Crystals that contain tin: calculated mean nearest-neighbour distance and formation energy

For 17 crystals that contain tin, the mean nearest-neighbour distance and formation energy were computed with PBEsol. The program used was Quantum ESPRESSO 7.5. The table summarises the results. Only the mean atomic mass is not a calculated quantity here, as it follows from the formula.

```
crystal	structure	mean nearest-neighbour distance (Å)	formation energy (eV/atom)	mean atomic mass (u)
Ca3Y3Sn2	Pmmm	3.38	-0.4205	78.05
Sn3Se2S	P-3m1	2.92	-0.4511	91.02
SnPb2SeS2	Imm2	2.92	-0.5139	112.70
SnPbPCl	R3m	2.88	-0.4064	98.08
In6Au2Sn	P-3m1	2.85	-0.1441	133.51
Ca3SnS	Pm-3m	2.83	-1.1647	54.20
Zr2Ta3NbSn2	Pm	2.71	-0.1595	131.95
Ge2Sn2SeS3	Cm	2.68	-0.3558	69.73
SiSn	Cm	2.48	0.1487	73.40
Si9Sn5	R3m	2.48	0.1508	60.45
Rh4SnAs	R-3m	2.45	-0.2574	100.88
Si6Ge7Sn	R3m	2.41	0.0474	56.83
BaZr2SnO6	P4/mmm	2.24	-2.8914	53.45
Zr2SnPb3O9	P4mm	2.14	-2.1868	71.12
CdSnO3	C2/m	2.05	-1.4029	55.82
TiSn3O8	P3m1	1.86	-1.6916	44.33
Si2SnO6	C2	1.66	-2.3348	30.10
```

There is a general tendency for the mean atomic mass to be higher where the mean nearest-neighbour distance is larger. The tendency does not hold for every pair. Compare Ca3Y3Sn2 and Zr2Ta3NbSn2: Ca3Y3Sn2 has the larger mean nearest-neighbour distance (3.38 Å against 2.71 Å), while its mean atomic mass is lower (78.05 u against 131.95 u). Another exception is found when Ca3SnS is compared with Rh4SnAs. The mean nearest-neighbour distance of Ca3SnS is larger, at 2.83 Å compared with 2.45 Å for Rh4SnAs, but its mean atomic mass of 54.20 u is lower than the value of 100.88 u for Rh4SnAs. For Rh4SnAs the mean nearest-neighbour distance is 2.45 Å and for Si6Ge7Sn it is 2.41 Å, almost the same value. The mean atomic mass, on the other hand, is 100.88 u for Rh4SnAs and 56.83 u for Si6Ge7Sn. The mean nearest-neighbour distance ranges from 1.66 Å for Si2SnO6 to 3.38 Å for Ca3Y3Sn2.